Results for point defects in crystals that contain arsenic: defect formation energy and gap between filled and empty levels

Below are 15 point defects in crystals that contain arsenic with their defect formation energy and gap between filled and empty levels. All values come from PBEsol calculations run in VASP.

```
crystal     crystal structure                                                defect  defect formation energy (eV)  gap between filled and empty levels (eV)
Ga2In2As3P                R3m                     As interstitial, cell of 33 atoms                           2.6                                      0.00
In4Sb3As                P-43m                   Sb-on-As antisite, cell of 32 atoms                           0.1                                      0.00
Al2GaAs3                 P3m1            Al vacancy (site 2 of 2), cell of 23 atoms                           3.7                                      0.00
GaIn3As3P                Pmm2           In vacancy (next to 4 As), cell of 31 atoms                           3.2                                      0.00
GaIn3As2P2                 Pm  As vacancy (next to 1 Ga and 3 In), cell of 31 atoms                           1.8                                      0.00
AlInAs2                 P-4m2                          In vacancy, cell of 31 atoms                           3.5                                      0.00
AlGa2SbAs2               Imm2  As vacancy (next to 2 Al and 2 Ga), cell of 29 atoms                           3.3                                      0.00
Na6AsPS8                  P-4      As-on-S antisite (next to 1 P), cell of 32 atoms                           2.5                                      0.03
AlIn3SbAs3                R3m                   Sb-on-Al antisite, cell of 32 atoms                           1.8                                      0.10
Ga2InAs2P                Imm2                    As-on-P antisite, cell of 30 atoms                           0.1                                      0.28
In2AsP                  P-4m2                   As-on-In antisite, cell of 32 atoms                           1.7                                      0.34
KSnAs                  P6_3mc                      O interstitial, cell of 25 atoms                          −2.5                                      0.40
AlGa2As3                 Imm2                   Al-on-Ga antisite, cell of 30 atoms                          −0.2                                      0.92
AlInAsP                    Cc                    As-on-P antisite, cell of 32 atoms                           0.2                                      1.20
AlGa2As2P               I-4m2                    As-on-P antisite, cell of 30 atoms                           0.1                                      1.24
```

Crystals with a larger gap between filled and empty levels mostly have a lower defect formation energy. Compare the Sb-on-Al antisite in AlIn3SbAs3 and the Sb-on-As antisite in In4Sb3As: the gap between filled and empty levels of the Sb-on-Al antisite in AlIn3SbAs3 is larger (0.10 eV against 0.00 eV), while its defect formation energy of 1.8 eV is higher than the 0.1 eV of the Sb-on-As antisite in In4Sb3As. The same happens for the As-on-P antisite in AlGa2As2P compared with the O interstitial in KSnAs. With 1.24 eV against 0.40 eV, the As-on-P antisite in AlGa2As2P has the larger gap between filled and empty levels of the two, while its defect formation energy (0.1 eV) is higher than that of the O interstitial in KSnAs (−2.5 eV). Energies of the neutral defects here are computed for atoms taken from or given to the pure elements.